# Longitudinal speed of sound and density of crystals of three elements

Here we look at 9 crystals of three elements. The table shows their longitudinal speed of sound and density. We calculated these values with PET-OMAD-S, using UPET 0.3.1.

| crystal | structure | longitudinal speed of sound (km/s) | density (g/cm³) |
|---|---|---|---|
| Ge5SnPb4 | I-4 | 2.98 | 7.0 |
| Na3AgBr4 | Pm-3m | 3.36 | 4.1 |
| In2CdS4 | I-4 | 3.43 | 4.4 |
| Zn3Cu7Au2 | P321 | 4.09 | 11.1 |
| La4P3S | Pm-3m | 4.58 | 5.4 |
| VZn3N3 | P6_3/mmc | 5.55 | 5.8 |
| Al8As7P | Pm | 5.78 | 3.5 |
| Zr2TaC3 | I4/mmm | 6.98 | 9.2 |
| WMo2Si6 | C222 | 7.13 | 7.6 |

The density is highest for Zn3Cu7Au2. Its value is 11.1 g/cm³. The density is lowest for Al8As7P. Its value is 3.5 g/cm³. The longitudinal speed of sound and the density do not follow each other in any clear way. Knowing one does not tell you the other in this table.